Elastic constant C33 and band gap in crystals of space group P4/mmm that contain fluorine

Below you find the elastic constant C33 and band gap of 9 crystals of space group P4/mmm that contain fluorine. None of these values were measured. They were calculated with PBEsol in the unnamed plane-wave code.

```
crystal   C33 (GPa)  band gap (eV)
YInF6         216.8          4.379
K2MnCoF6      113.0          0.000
Cu2ClF        189.8          0.000
HfSF2         340.8          1.540
SnSF2         165.3          0.000
SrMgF4        200.9          5.736
ZrSF2         317.8          1.201
SrCaF4        147.1          6.902
BaYSe2F       159.0          1.451
```

- Let us start with the elastic constant C33. HfSF2 has the highest elastic constant C33 in the table, at 340.8 GPa. K2MnCoF6 has the lowest, at 113.0 GPa.
- Does the band gap depend on the elastic constant C33 here? The table gives no clear sign of it.
- Take the 3 crystals that contain sulfur. Their elastic constant C33 averages 274.6 GPa. The other crystals average 171.1 GPa.

Band gaps from PBEsol are usually on the small side. Measurements tend to give larger values.